Below are the shear modulus, elastic constant C11 and minimum optical phonon frequency for 13 crystals of space group Fm-3m. All values were calculated with PET-OMAD-S using UPET 0.3.1.

| crystal | shear modulus (GPa) | C11 (GPa) | min. optical phonon at Γ (cm⁻¹) |
|---|---|---|---|
| Cs2InAgCl6 | 12 | 50.03 | 38 |
| Cs2NaYF6 | 19 | 60.80 | 59 |
| Na6CdBr8 | 10 | 35.14 | 49 |
| Na6CdI8 | 9 | 29.86 | 36 |
| Li3Sb | 23 | 43.27 | 175 |
| Sr6ZrO8 | 55 | 169.33 | 69 |
| AuPt7 | 41 | 279.98 | 87 |
| Ba2ZnTeO6 | 63 | 182.36 | 78 |
| Li3Pb | 14 | 31.76 | 188 |
| Cs2NaScF6 | 21 | 60.65 | 74 |
| Rb2NbVO6 | 116 | 332.76 | -336 |
| Li3Ge | 22 | 44.60 | 222 |
| Na3Sb | 11 | 25.06 | 85 |

- At the top of the range of elastic constant C11 is Rb2NbVO6 with 332.76 GPa. At the bottom is Na3Sb with 25.06 GPa.
- In most cases, a crystal with a higher elastic constant C11 also has a higher shear modulus.
- Cs2NaYF6 goes against this tendency. Its elastic constant C11 is higher than that of Li3Sb (60.80 GPa against 43.27 GPa), yet its shear modulus, 19 GPa, is lower than the 23 GPa of Li3Sb.
- Grouping the crystals helps here: the 3 that contain oxygen have a mean elastic constant C11 of 228.15 GPa, the rest a mean of 66.12 GPa.

Imaginary phonon frequencies appear in this table with a minus sign. Any such value indicates that the structure, as given, is not stable.